Table of maximum atomic spin moment and gap between filled and empty levels for point defects in crystals that contain scandium

The maximum atomic spin moment and gap between filled and empty levels shown here for 6 point defects in crystals that contain scandium come from AM05 calculations run in VASP. All geometries were relaxed with r2SCAN first, and the values here were calculated on those.

```json
[
  {"crystal": "Sc2SiGeO7", "crystal structure": "Cm", "defect": "14.3% N", "max. spin moment of an atom (μB)": 0.53, "gap between filled and empty levels (eV)": 0.26},
  {"crystal": "Sc3Al2GaN6", "crystal structure": "R3", "defect": "Sc vacancy, cell of 23 atoms", "max. spin moment of an atom (μB)": 0.49, "gap between filled and empty levels (eV)": 0.20},
  {"crystal": "ScInO3", "crystal structure": "R-3", "defect": "In vacancy, cell of 39 atoms", "max. spin moment of an atom (μB)": 0.49, "gap between filled and empty levels (eV)": 0.19},
  {"crystal": "Sc3GaO6", "crystal structure": "R-3", "defect": "Pb-doped, cell of 40 atoms", "max. spin moment of an atom (μB)": 0.25, "gap between filled and empty levels (eV)": 0.14},
  {"crystal": "YScInN3", "crystal structure": "Cm", "defect": "C-doped, cell of 24 atoms", "max. spin moment of an atom (μB)": 0.20, "gap between filled and empty levels (eV)": 0.00},
  {"crystal": "ScTaO4", "crystal structure": "P2/c", "defect": "Ca-doped, cell of 24 atoms", "max. spin moment of an atom (μB)": 0.13, "gap between filled and empty levels (eV)": 0.00}
]
```

Among these, Sc2SiGeO7 with 14.3% N has the largest maximum atomic spin moment (0.53 μB) and Ca-doped ScTaO4 has the smallest maximum atomic spin moment (0.13 μB). There is a general tendency here: the gap between filled and empty levels is mostly larger where the maximum atomic spin moment is larger.